The table below lists the density, mean nearest-neighbour distance and band gap of 15 crystals that contain lanthanum, calculated with r2SCAN in the unnamed plane-wave code.

```
crystal	density (g/cm³)	mean nearest-neighbour distance (Å)	band gap (eV)
KLaHf2S6 (P4/mmm)	4.992	2.66	0.807
La2SbTe3 (P4/nmm)	6.772	3.26	0.000
NaSrLaTeO6 (F-43m)	5.981	2.12	3.821
Ca3LaSn2 (P-3m1)	4.445	3.28	0.000
La2TiFeS6 (Fm-3m)	4.856	2.46	0.237
LaCuAuGe2 (I-4m2)	9.260	2.68	0.000
LaTaO4 (I-4m2)	6.558	2.04	2.805
LaCuO2 (P6_3/mmc)	5.381	1.96	2.749
LaS (NiAs type)	5.405	2.98	0.000
LaZrAlPbO6 (F-43m)	7.470	2.10	3.596
LaTaSe4 (Cmc2_1)	6.603	2.59	0.296
La2TiNiS6 (Fm-3m)	4.803	2.48	0.000
LaTiAl4 (P6/mmm)	4.052	2.76	0.000
La2O3 (P-4m2)	5.787	2.42	2.499
La4SnPb3O4 (I4mm)	7.819	2.65	0.000
```

Where the band gap is larger, the mean nearest-neighbour distance is in most cases smaller. For KLaHf2S6 and La2TiNiS6, the tendency is reversed. Although KLaHf2S6 has the larger band gap (0.807 eV against 0.000 eV), its mean nearest-neighbour distance of 2.66 Å is larger than that of La2TiNiS6, 2.48 Å. Averaged over the 6 crystals that contain oxygen, the band gap is 2.578 eV, compared with 0.149 eV for the rest.